**Computed mean nearest-neighbour distance and surface energy for films that contain nitrogen**

Here I report calculated mean nearest-neighbour distance and surface energy for 18 films that contain nitrogen. All values come from PET-OMAD-S calculations carried out in UPET 0.3.1.

| crystal | crystal structure | film | mean nearest-neighbour distance (Å) | surface energy (J/m²) |
|---|---|---|---|---|
| AlBN2(11-20) | P3m1 | 8.6 Å | 1.5926 | 0.99 |
| AlGaInN3(11-20) | P3m1 | 4.9 Å | 1.8888 | 1.71 |
| NbVN2(11-20) | P3m1 | 7.8 Å | 1.8907 | 1.46 |
| VN(11-20) | WC type | 5.5 Å | 1.9362 | 3.37 |
| Ta2WCN2(010) | Amm2 | 9.2 Å | 2.0081 | 3.27 |
| TaNbN2(010) | Pmc2_1 | 17.2 Å | 2.0256 | 1.13 |
| WMoN2(100) | Pmm2 | 4.3 Å | 2.0688 | 2.27 |
| GaInAsN(11-20) | P3m1 | 5.6 Å | 2.0727 | 0.67 |
| Hf2Ti3N5(001) | Immm | 7.6 Å | 2.0917 | 2.80 |
| MgTaN2(110) | P4/mmm | 4.4 Å | 2.0982 | 1.14 |
| Zr3Hf3SiC2N3(010) | Cm | 5.0 Å | 2.1432 | 3.40 |
| Al3As2N(100) | I-4m2 | 5.6 Å | 2.1565 | 0.84 |
| Zr2SN2(11-20) | P6_3/mmc | 7.1 Å | 2.1730 | 1.60 |
| Y2ScInN4(11-20) | R-3m | 5.0 Å | 2.1810 | 2.34 |
| Hf4NbC3N2(010) | Imm2 | 9.0 Å | 2.1907 | 1.69 |
| ZrHfN2(110) | P4/mmm | 6.8 Å | 2.2129 | 1.41 |
| ScInN2(110) | P4/mmm | 9.1 Å | 2.2154 | 1.04 |
| In3As2N(100) | Imm2 | 8.0 Å | 2.2935 | 0.55 |

Within this table, the surface energy and the mean nearest-neighbour distance appear to be unrelated.